All 8 crystals of space group Fm-3m that contain fluorine in the table were calculated in VASP with PBEsol, and the formation energy, lattice parameter a and density of states near the Fermi level given are the resulting values.

```
crystal    formation energy (eV/atom)  a (Å)  DOS within 0.2 eV of the Fermi level (states/eV per atom)
Li3WF6                          -2.16   7.88                                                        1.6
K2PbIF6                         -1.93   9.72                                                        0.8
Cs2AgPdF6                       -1.92   8.76                                                        0.4
Rb2AgPdF6                       -1.90   8.63                                                        0.4
K2AgPdF6                        -1.88   8.56                                                        0.4
Na2AgPdF6                       -1.71   8.49                                                        0.4
RbKCu2F6                        -2.10   8.06                                                        0.3
Rb2MnAgF6                       -2.34   8.57                                                        0.2
```

Across these crystals, the formation energy and the density of states near the Fermi level do not appear to be related in any obvious way. Averaged over the 5 entries that contain silver, the density of states near the Fermi level comes to 0.4 states/eV per atom, against 0.9 states/eV per atom for the remaining crystals. The density of states near the Fermi level is highest for Li3WF6 and lowest for Rb2MnAgF6, at 1.6 states/eV per atom and 0.2 states/eV per atom respectively.